**Computed densities of states near the Fermi level, crystals that contain germanium**

The table lists the densities of states near the Fermi level of 13 crystals that contain germanium, calculated with LAK in VASP. The structures had been relaxed beforehand with a different method, r2SCAN. The mean atomic mass needs no calculation of the crystal. The formula gives it.

\begin{tabular}{lrr}
\hline
crystal & mean atomic mass (u) & DOS within 0.2 eV of the Fermi level (states/eV per atom) \\
\hline
Ti3VSi2Ge2 (Pm) & 49 & 0.47 \\
Si4Ge4SnC (R3m) & 53 & 0.09 \\
Ti2SiGe3 (C2) & 57 & 0.33 \\
HfTaGeO6 (Imm2) & 59 & 0.09 \\
WGeC2 (R3m) & 70 & 0.33 \\
Ni2Pd2SiGe3 (Pm) & 72 & 0.34 \\
HfNb3Si2Ge2 (Pm) & 82 & 0.50 \\
Ge3Sn (P3m1) & 84 & 0.14 \\
Hf3Co3Si2Ge (P-6) & 93 & 0.59 \\
GeSn (F222) & 96 & 0.40 \\
GeSn (I-4m2) & 96 & 0.04 \\
Pt4SiGe5 (Imm2) & 117 & 0.42 \\
PdPt5SiGe2 (Amm2) & 139 & 0.21 \\
\hline
\end{tabular}

Across this table, mean atomic mass and density of states near the Fermi level vary without a clear connection. Of these, Hf3Co3Si2Ge has the highest density of states near the Fermi level (0.59 states/eV per atom) and GeSn (I-4m2) the lowest density of states near the Fermi level (0.04 states/eV per atom).